Results for crystals that contain oxygen: maximum atomic spin moment, density of states near the Fermi level and degree of spin polarisation near the Fermi level

For 12 crystals that contain oxygen, the maximum atomic spin moment, density of states near the Fermi level and degree of spin polarisation near the Fermi level come from calculations with LAK in VASP. The table collects them. The structures used here were relaxed with PBE before these calculations were made. The mean atomic mass comes from the formula, not from the calculations.

| crystal | structure | max. spin moment of an atom (μB) | DOS within 0.2 eV of the Fermi level (states/eV per atom) | mean atomic mass (u) | degree of spin polarisation (%) |
|---|---|---|---|---|---|
| MnCrO4 | Cmmm | 2.666 | 0.20 | 28 | 100.0 |
| Sr2TiRuO6 | I4/m | 1.424 | 0.23 | 42 | 100.0 |
| MnFeSb2O6 | Cm | 4.064 | 0.24 | 45 | 47.0 |
| NaLaRu2O6 | I-42m | 1.405 | 0.27 | 46 | 97.5 |
| HfVO4 | I-4m2 | 1.100 | 0.61 | 49 | 100.0 |
| Sc2RuBiO6 | R3 | 0.817 | 0.43 | 50 | 100.0 |
| VWO4 | I-4m2 | 2.130 | 0.39 | 50 | 85.0 |
| BaSrRu2O6 | P4/mmm | 1.441 | 0.25 | 52 | 66.8 |
| NiAg2O2 | R-3m | 0.967 | 0.40 | 61 | 83.0 |
| Ni2TeO | P2_1/m | 1.306 | 0.40 | 65 | 56.8 |
| TaRuGePbO6 | F-43m | 0.824 | 0.29 | 66 | 98.0 |
| BaCr2Bi2O | P4/mmm | 3.385 | 0.25 | 113 | 89.7 |

In general, a larger maximum atomic spin moment goes with a lower density of states near the Fermi level. An exception to the trend: Ni2TeO has a larger maximum atomic spin moment than TaRuGePbO6 (1.306 μB against 0.824 μB), but a higher density of states near the Fermi level (0.40 states/eV per atom against 0.29 states/eV per atom). The density of states near the Fermi level is highest for HfVO4 (0.61 states/eV per atom) and lowest for MnCrO4 (0.20 states/eV per atom).